### Films with (001) faces: minimum direct gap and electron affinity

Below, 16 films with (001) faces with their minimum direct gap and electron affinity, each value calculated at the HSE06 level in VASP 6.6.1. All calculations use structures relaxed previously with PBE.

<table>
<tr><th>crystal</th><th>crystal structure</th><th>film</th><th>minimum direct gap (eV)</th><th>electron affinity (eV)</th></tr>
<tr><td>LiCl(001)</td><td>rock salt</td><td>10.3 Å</td><td>7.10</td><td>1.0</td></tr>
<tr><td>KNa2F3(001)</td><td>–</td><td>8 Å, Na at the surface</td><td>6.71</td><td>1.5</td></tr>
<tr><td>Li2HIO(001)</td><td>Pnma</td><td>13.2 Å</td><td>4.77</td><td>1.8</td></tr>
<tr><td>CsGaS2(001)</td><td>C2/c</td><td>11.1 Å</td><td>3.68</td><td>2.3</td></tr>
<tr><td>TlI(001)</td><td>rock salt</td><td>7.1 Å</td><td>3.55</td><td>2.4</td></tr>
<tr><td>NaBiO2(001)</td><td>C2/c</td><td>9.6 Å</td><td>2.95</td><td>2.4</td></tr>
<tr><td>Mg2ZnO3(001)</td><td>Immm</td><td>9.1 Å</td><td>2.76</td><td>2.7</td></tr>
<tr><td>AlPO4(001)</td><td>P2_1</td><td>13.5 Å</td><td>6.25</td><td>2.9</td></tr>
<tr><td>SnSe(001)</td><td>rock salt</td><td>6.0 Å</td><td>1.14</td><td>3.3</td></tr>
<tr><td>PbTe(001)</td><td>rock salt</td><td>13.1 Å</td><td>1.63</td><td>3.4</td></tr>
<tr><td>Ge(001)</td><td>P4_32_12</td><td>8.9 Å, H-capped</td><td>1.94</td><td>3.6</td></tr>
<tr><td>CsI3(001)</td><td>Pnma</td><td>10.5 Å</td><td>2.84</td><td>3.9</td></tr>
<tr><td>AgCl(001)</td><td>rock salt</td><td>16.8 Å</td><td>3.81</td><td>4.0</td></tr>
<tr><td>Ru2Sb2TeS(001)</td><td>P2_1</td><td>12.0 Å</td><td>0.20</td><td>4.1</td></tr>
<tr><td>GaN(001)</td><td>rock salt</td><td>10.7 Å</td><td>2.69</td><td>4.4</td></tr>
<tr><td>SnO2(001)</td><td>rutile</td><td>8.1 Å</td><td>1.93</td><td>5.7</td></tr>
</table>

As electron affinity goes up, minimum direct gap mostly goes down: entries with a larger electron affinity usually show a smaller minimum direct gap. AgCl(001) goes against this: its electron affinity is larger than that of Mg2ZnO3(001) (4.0 eV against 2.7 eV), yet its minimum direct gap is larger (3.81 eV against 2.76 eV). Another case of this kind concerns GaN(001) and SnSe(001). Of the two, GaN(001) has the larger electron affinity, 4.4 eV as opposed to 3.3 eV, whereas its minimum direct gap is larger: 2.69 eV against 1.14 eV for SnSe(001).